Table of computed work function, mean nearest-neighbour distance and density of states near the Fermi level for films with (110) faces

Calculations with LDA in VASP provided the work function, mean nearest-neighbour distance and density of states near the Fermi level of the 12 films with (110) faces collected in the following table.

```
crystal        crystal structure                     film  work function (eV)  mean nearest-neighbour distance (Å)  DOS within 0.2 eV of the Fermi level (states/eV per atom)
FeCo(110)                      –  12 Å, Fe at the surface                5.23                               2.3621                                                       0.84
TiFeCoRe(110)               P4mm                    6.2 Å                4.92                               2.3787                                                       1.52
Cu(110)                      fcc                    6.2 Å                4.69                               2.4135                                                       0.27
CoOsSb4(110)                P2/m                    5.6 Å                4.43                               2.4802                                                       0.37
MoSiGe(110)                 I4mm                    4.6 Å                4.50                               2.5050                                                       0.75
AlRu(110)                      –  12 Å, Al at the surface                4.98                               2.5514                                                       0.88
TaMo4(110)                  I4/m                   14.9 Å                4.13                               2.6346                                                       0.60
HfRu(110)                      –   9 Å, Hf at the surface                4.66                               2.6783                                                       0.59
Hf2Ta3(110)                 C2/m                    8.8 Å                4.25                               2.6929                                                       1.32
LaMgSi(110)               I4_1md                    7.7 Å                3.58                               2.7015                                                       0.69
TiAu4(110)                  I4/m                   13.6 Å                5.41                               2.7445                                                       0.52
HfTi2(110)                  C2/m                   11.5 Å                3.67                               2.7522                                                       1.27
```

The work function does not follow the density of states near the Fermi level in any recognizable way across the crystals listed. The highest density of states near the Fermi level in the table belongs to TiFeCoRe(110), with 1.52 states/eV per atom. The lowest density of states near the Fermi level is that of Cu(110), with 0.27 states/eV per atom.